Elemental crystals: density of states near the Fermi level and Fermi velocity

Calculations with PBEsol+SOC in FLEUR MaX-R8.1 gave the density of states near the Fermi level and Fermi velocity listed here. The table holds 10 elemental crystals. Geometry: relaxed with PBE before the calculations shown here.

```
crystal   DOS within 0.2 eV of the Fermi level (states/eV per atom)  mean Fermi velocity (×10⁵ m/s)
In (bcc)                                                        0.5                          14.334
W (fcc)                                                         1.0                           4.616
Yb (fcc)                                                        3.6                           0.862
Yb (bcc)                                                        2.8                           0.759
Ta (bcc)                                                        1.4                           5.729
Ag (bcc)                                                        0.3                          13.524
Cu (fcc)                                                        0.3                          10.702
Tl (hcp)                                                        0.4                          10.331
Ta (fcc)                                                        1.3                           5.134
Mo (fcc)                                                        1.3                           5.268
```

Compare Fermi velocity and density of states near the Fermi level. In most cases, the crystal with the higher Fermi velocity has the lower density of states near the Fermi level. The tendency does not hold for Ta (bcc) and W. The Fermi velocity is 5.729 ×10⁵ m/s for Ta (bcc) and 4.616 ×10⁵ m/s for W. The density of states near the Fermi level is 1.4 states/eV per atom for Ta (bcc) and 1.0 states/eV per atom for W, so higher for Ta (bcc).